The table below holds the minimum direct gap and ionisation energy of 9 sheets that contain oxygen, obtained from optB86b-vdW calculations performed in VASP 6.6.1. The structures used here were obtained from an earlier relaxation with PBE+D3(BJ).

```
crystal      form  minimum direct gap (eV)  ionisation energy (eV)
Bi2S2O   2 layers                      0.7                    5.18
Tl2O     4 layers                      0.9                    4.79
AgNO2    5 layers                      1.5                    6.68
SnPbO2   4 layers                      1.7                    4.92
SnO      3 layers                      1.9                    4.47
MgH2O2   2 layers                      3.0                    4.61
LaIO     2 layers                      3.3                    6.60
CaH2O2   3 layers                      3.4                    4.93
ZnWO4    2 layers                      3.6                    7.78
```

Knowing the minimum direct gap of a crystal in this table says little about its ionisation energy. With 7.78 eV, ZnWO4 shows the highest ionisation energy. SnO shows the lowest, with 4.47 eV.